# Crystals that contain tantalum: bulk modulus, Young's modulus, Poisson's ratio and mean nearest-neighbour distance

Listed here are 10 crystals that contain tantalum with their bulk modulus, Young's modulus, Poisson's ratio and mean nearest-neighbour distance. The values come from calculations with MACE-MPA-0, run in MACE.

| crystal | bulk modulus (GPa) | Young's modulus (GPa) | Poisson's ratio | mean nearest-neighbour distance (Å) |
|---|---|---|---|---|
| HfTaB2 (P4/mmm) | 222.23 | 345.09 | 0.241 | 2.357 |
| Ta2V2CN3 (Fmm2) | 292.89 | 309.41 | 0.324 | 2.133 |
| TaNbAl6 (Cmmm) | 161.31 | 282.98 | 0.208 | 2.665 |
| Ta4Co7Ge6 (Im-3m) | 199.81 | 259.71 | 0.283 | 2.481 |
| Ta2Al3Co (R-3m) | 179.44 | 259.20 | 0.259 | 2.589 |
| ScTaO4 (Cmmm) | 187.33 | 232.35 | 0.293 | 2.013 |
| TaNbV2Ni12 (Fmm2) | 208.22 | 224.99 | 0.320 | 2.496 |
| Ta2MoN3 (P-6) | 291.60 | 190.57 | 0.391 | 2.048 |
| Ta4CBr (P4mm) | 116.88 | 122.31 | 0.326 | 2.473 |
| TaCu3 (Cu3Au type) | 127.98 | 66.50 | 0.413 | 2.702 |

The Poisson's ratio ranges from 0.208 for TaNbAl6 to 0.413 for TaCu3. In most cases, a crystal whose Poisson's ratio is higher has a lower Young's modulus. Ta2V2CN3 runs against this tendency: its Poisson's ratio of 0.324 is higher than that of Ta2Al3Co (0.259), yet its Young's modulus, 309.41 GPa, is higher than the 259.20 GPa of Ta2Al3Co.